Table of distance to the site's neighbours and maximum gap near the Fermi level for point defects in crystals that contain antimony

The table below covers 8 point defects in crystals that contain antimony. For each one it gives the distance to the site's neighbours and maximum gap near the Fermi level as I computed them with r2SCAN+D3(BJ)-ATM in the unnamed plane-wave code.

```
crystal     crystal structure                      defect  mean distance to neighbours (Å)  max. gap near the Fermi level (eV)
BSb               zinc blende  Be-doped, cell of 32 atoms                            2.330                                 0.8
Ga4GeSb2Se              I-42m  Sn-doped, cell of 40 atoms                            2.578                                 0.3
GaSb              zinc blende  Sn-doped, cell of 32 atoms                            2.603                                 0.5
GaCdSbSe                  R3m                      25% Ag                            2.642                                 0.6
RhSbS4                      –             6.25% Bi, sheet                            2.729                                 0.2
Ga4CdSb4Se                R3m  Bi-doped, cell of 40 atoms                            2.751                                 0.4
ScPtSb           half-Heusler  Ca-doped, cell of 48 atoms                            2.871                                 0.8
ScPdSb           half-Heusler  Sr-doped, cell of 24 atoms                            2.890                                 0.4
```

Sr-doped ScPdSb has the largest distance to the site's neighbours in the table at 2.890 Å, and Be-doped BSb has the smallest distance to the site's neighbours at 2.330 Å. The distance to the site's neighbours tells you little about the maximum gap near the Fermi level in this table. I don't see a consistent pattern. Ca-doped ScPtSb and Sr-doped ScPdSb have nearly the same distance to the site's neighbours (2.871 Å and 2.890 Å), but their maximum gap near the Fermi level differs clearly: 0.8 eV against 0.4 eV.